Here are 8 crystals of space group P3m1. We calculated their band gap and mean nearest-neighbour distance with r2SCAN, using GPAW.

```
crystal	band gap (eV)	mean nearest-neighbour distance (Å)
Ge11Pb5	0.000	2.58
Si5Sn3	0.000	2.49
Mg4WSiO8	0.000	1.85
BeHg2Te3	0.379	2.64
MgSnTeSe	0.450	2.73
YGaSb2	0.496	2.75
Zn3CdTeS3	0.687	2.40
BePb2SeS2	0.882	2.49
```

The mean nearest-neighbour distance doesn't tell you much about the band gap here. They aren't related in any clear way.